### Computed volume per atom, density, formation energy and bulk modulus across a set of crystals of space group Cm

All values of volume per atom, density, formation energy and bulk modulus in this table come from PET-MAD-S 1.6 calculations performed with UPET on 7 crystals of space group Cm.

\begin{tabular}{lrrrr}
\hline
crystal & volume per atom (Å³) & density (g/cm³) & formation energy (eV/atom) & bulk modulus (GPa) \\
\hline
Hf3SnTeSe2S5 & 24.93 & 6.10 & -1.3176 & 43.01 \\
Ta3VB4 & 10.74 & 12.32 & -0.8657 & 250.68 \\
GaIn5P6 & 24.74 & 4.64 & -0.3877 & 66.41 \\
In2SbP & 29.95 & 5.30 & -0.2681 & 52.57 \\
AlGa5Sb6 & 29.02 & 5.28 & -0.2381 & 49.15 \\
Hg2SeS & 27.94 & 7.61 & -0.2380 & 49.98 \\
HfNb & 20.20 & 11.15 & 0.0710 & 103.73 \\
\hline
\end{tabular}

At the upper end of the range of bulk modulus lies Ta3VB4 with 250.68 GPa, and at the lower end Hf3SnTeSe2S5 with 43.01 GPa. Crystals with a higher bulk modulus tend to have a smaller volume per atom. Compared with Hf3SnTeSe2S5, In2SbP has a higher bulk modulus (52.57 GPa vs. 43.01 GPa) and still a larger volume per atom (29.95 Å³ vs. 24.93 Å³), contrary to the trend.